## Crystals of two elements: density of states near the Fermi level, Fermi velocity and elastic constant C44

Using CP2K with PBE+D3(BJ), we calculated the density of states near the Fermi level, Fermi velocity and elastic constant C44 of 10 crystals of two elements. Here are the numbers.

| crystal | DOS within 0.2 eV of the Fermi level (states/eV per atom) | mean Fermi velocity (×10⁵ m/s) | C44 (GPa) |
|---|---|---|---|
| AgS (zinc blende) | 0.9 | 4.754 | 5.6 |
| LuS (rock salt) | 0.4 | 9.709 | 21.9 |
| CdAu (CsCl type) | 0.2 | 14.964 | 53.5 |
| InAs (rock salt) | 0.6 | 8.375 | 16.0 |
| AuSn (NiAs type) | 0.3 | 11.368 | 29.7 |
| ZnAg (CsCl type) | 0.2 | 14.310 | 69.5 |
| AgTe (zinc blende) | 0.8 | 5.761 | 1.6 |
| LiPb (CsCl type) | 0.3 | 14.689 | 16.2 |
| LaC2 (I4/mmm) | 0.3 | 8.367 | 8.9 |
| BaSi2 (P6/mmm) | 0.5 | 5.637 | 49.0 |

As a rule of thumb for this table, the higher the elastic constant C44, the lower the density of states near the Fermi level, although the trend is not strict. The trend does not hold for BaSi2 and LiPb. The elastic constant C44 is 49.0 GPa for BaSi2 and 16.2 GPa for LiPb, while the density of states near the Fermi level is 0.5 states/eV per atom for BaSi2, which is higher than the 0.3 states/eV per atom of LiPb. For the elastic constant C44, the range runs from 1.6 GPa for AgTe up to 69.5 GPa for ZnAg.